This table covers 12 films with (110) faces. For each crystal it gives the work function and maximum atomic spin moment. The values come from calculations with PBEsol, run in VASP.

| crystal | crystal structure | film | work function (eV) | max. spin moment of an atom (μB) |
|---|---|---|---|---|
| MnFe2Pt3(110) | – | 11 Å, Mn at the surface | 4.794 | 3.87 |
| AlFeCo2(110) | – | 8 Å, Fe at the surface | 5.036 | 2.78 |
| InFeCo2(110) | Heusler | 8.3 Å | 4.629 | 2.76 |
| NiCu(110) | CsCl type | 9.8 Å | 5.074 | 0.34 |
| MnCo(110) | CsCl type | 7.9 Å | 4.798 | 3.21 |
| Co4Rh(110) | I4/m | 7.9 Å | 4.307 | 1.96 |
| MnFePt2(110) | – | 8 Å, Mn at the surface | 4.837 | 3.90 |
| AlCo3Pt2(110) | – | 11 Å, Al at the surface | 4.627 | 1.71 |
| FeCu3(110) | – | 10 Å, Fe at the surface | 4.044 | 2.89 |
| FeNi5(110) | Pmmm | 8.0 Å | 5.157 | 2.86 |
| TiFe2Sn(110) | Heusler | 8.4 Å | 4.397 | 1.43 |
| NiPt(110) | P4/mmm | 3.8 Å | 5.544 | 0.78 |

No crystal in the table has a work function above that of NiPt(110), which is 5.544 eV. None has a work function below that of FeCu3(110), which is 4.044 eV. Knowing the work function of a crystal here says little about its maximum atomic spin moment. In work function, AlFeCo2(110) and NiCu(110) hardly differ (5.036 eV and 5.074 eV). In maximum atomic spin moment they differ clearly (2.78 μB and 0.34 μB).